The density of states near the Fermi level and work function shown in the table for 20 single layers are not measured but computed, using r2SCAN+rVV10 as implemented in VASP 6.6.1. It should be kept in mind that the geometries come from a prior relaxation with r2SCAN.

| crystal | DOS within 0.2 eV of the Fermi level (states/eV per atom) | work function (eV) |
|---|---|---|
| CuI2 | 0.8 | 6.00 |
| Nb2PdS6 | 0.1 | 5.77 |
| Nb2SeS3 | 0.7 | 6.06 |
| MnBrO | 0.3 | 6.20 |
| TiBrO | 0.6 | 4.85 |
| TaSe2 | 0.6 | 4.77 |
| LiC12 | 0.2 | 3.31 |
| Ti2Se3S | 0.2 | 5.48 |
| NbTeSe | 0.9 | 5.35 |
| TaMo3Se8 | 0.4 | 5.50 |
| MgC12 | 0.1 | 3.39 |
| HfWTe4 | 0.6 | 4.68 |
| TaMo3Te8 | 0.5 | 5.11 |
| WMoTe4 | 0.1 | 4.70 |
| Nb2PdTe6 | 0.3 | 4.89 |
| TiSe2 | 0.3 | 5.44 |
| TaTeSe | 0.8 | 5.21 |
| ZrSnSe4 | 0.1 | 6.20 |
| CdWMoO6 | 0.3 | 4.74 |
| TaMo3S8 | 0.2 | 6.00 |

NbTeSe and TiSe2 have nearly the same work function, 5.35 eV and 5.44 eV, yet their density of states near the Fermi level differs clearly, at 0.9 states/eV per atom and 0.3 states/eV per atom respectively. No clear trend emerges when the density of states near the Fermi level is set against the work function for the crystals listed here. Grouping the table in two, the 4 crystals that contain sulfur reach a mean work function of 5.83 eV, and the other crystals one of 5.02 eV.